# Band gaps across crystals of three elements

Below are band gaps of 9 crystals of three elements. None of the values is measured. They were computed in GPAW with GLLB-SC. Before these calculations, each structure was relaxed with r2SCAN+D3(BJ). The formula determines the mean atomic mass. No calculation was involved.

```
crystal   structure  band gap (eV)  mean atomic mass (u)
CdGeBr6          R3            2.7                    83
WTeSe        P6_3mc            1.3                   130
ZrGeTe4      Cmc2_1            0.6                   112
CdPbTe2         R3m            1.1                   144
As2TeS2      I4_1md            2.4                    68
W2SeS3       Pmn2_1            1.5                    90
HgPbTe2         R3m            0.9                   166
Sb4Te5Se       C2/m            0.2                   120
Sn3Se4S2         R3            1.7                    82
```

The trend is negative. A higher mean atomic mass usually comes with a smaller band gap. The trend fails for WTeSe and ZrGeTe4. By mean atomic mass, WTeSe is ahead: 130 u against 112 u. By band gap, the result is larger for WTeSe: 1.3 eV against 0.6 eV.

One more case is CdPbTe2 against Sb4Te5Se. For mean atomic mass, CdPbTe2 has 144 u and Sb4Te5Se has 120 u. For band gap, CdPbTe2 has 1.1 eV and Sb4Te5Se has 0.2 eV. CdPbTe2 thus combines the higher mean atomic mass with the larger band gap. CdGeBr6 has the largest band gap in the table: 2.7 eV. Sb4Te5Se has the smallest: 0.2 eV.